I used VASP with PBEsol to calculate the Young's modulus, longitudinal speed of sound and transverse speed of sound for 10 crystals that contain nitrogen. The table gives the values I obtained.

| crystal | structure | Young's modulus (GPa) | longitudinal speed of sound (km/s) | transverse speed of sound (km/s) |
|---|---|---|---|---|
| Sc4AlN5 | I4/mmm | 395.5 | 10.08 | 6.21 |
| TiVCN | P3m1 | 395.2 | 9.42 | 5.20 |
| VWCN | P3m1 | 649.7 | 7.97 | 4.85 |
| W3P2N | R32 | 264.8 | 5.57 | 2.71 |
| In4P3N | P-43m | 85.7 | 4.82 | 2.50 |
| HfTi2N3 | P-3m1 | 456.5 | 7.81 | 4.60 |
| Zr3Si3N8 | R3 | 188.7 | 7.31 | 3.89 |
| Y2InN3 | P-3m1 | 243.2 | 6.66 | 3.77 |
| YScAl2N4 | C2/m | 293.2 | 8.65 | 4.93 |
| ZnGeN2 | R3m | 201.4 | 6.71 | 3.65 |

- Of all the crystals in the table, VWCN has the highest Young's modulus (649.7 GPa) and In4P3N the lowest (85.7 GPa).
- When I compared the Young's modulus with the transverse speed of sound, a higher Young's modulus was most of the time linked to a higher transverse speed of sound.
- For W3P2N and Zr3Si3N8, the relation is reversed. The Young's modulus of W3P2N is higher (264.8 GPa against 188.7 GPa), but its transverse speed of sound is lower (2.71 km/s against 3.89 km/s).